Bulk modulus, elastic constant C11, mean nearest-neighbour distance and Young's modulus of crystals that contain chlorine

For 9 crystals that contain chlorine, the bulk modulus, elastic constant C11, mean nearest-neighbour distance and Young's modulus were calculated with vdW-DF-cx, using SIESTA. The results are given in the following table.

| crystal | structure | bulk modulus (GPa) | C11 (GPa) | mean nearest-neighbour distance (Å) | Young's modulus (GPa) |
|---|---|---|---|---|---|
| KHgCl3 | cubic perovskite | 44.24 | 80.6 | 2.82 | 36 |
| Mg2PCl | R3m | 30.49 | 68.9 | 2.50 | 27 |
| NiCl2 | R-3m | 30.28 | 99.0 | 2.38 | 43 |
| KPbCl3 | cubic perovskite | 28.93 | 69.7 | 3.02 | 25 |
| CsSnCl3 | cubic perovskite | 25.64 | 60.5 | 3.02 | 30 |
| LiNbCl6 | R-3 | 21.18 | 38.8 | 2.39 | 35 |
| MgCl2 | CdI2 type | 19.78 | 66.2 | 2.53 | 32 |
| Cd2I3Cl | R-3m | 18.18 | 45.5 | 2.87 | 24 |
| K5ICl4 | R-3m | 16.25 | 27.9 | 3.20 | 23 |

- A tendency was apparent for the elastic constant C11 to be higher in crystals whose bulk modulus was higher.
- An exception to this tendency was KHgCl3: its bulk modulus was higher than that of NiCl2 (44.24 GPa against 30.28 GPa), yet its elastic constant C11 was lower (80.6 GPa against 99.0 GPa).
- The crystals Mg2PCl and NiCl2 had nearly the same bulk modulus (30.49 GPa and 30.28 GPa) but clearly different values of elastic constant C11 (68.9 GPa and 99.0 GPa).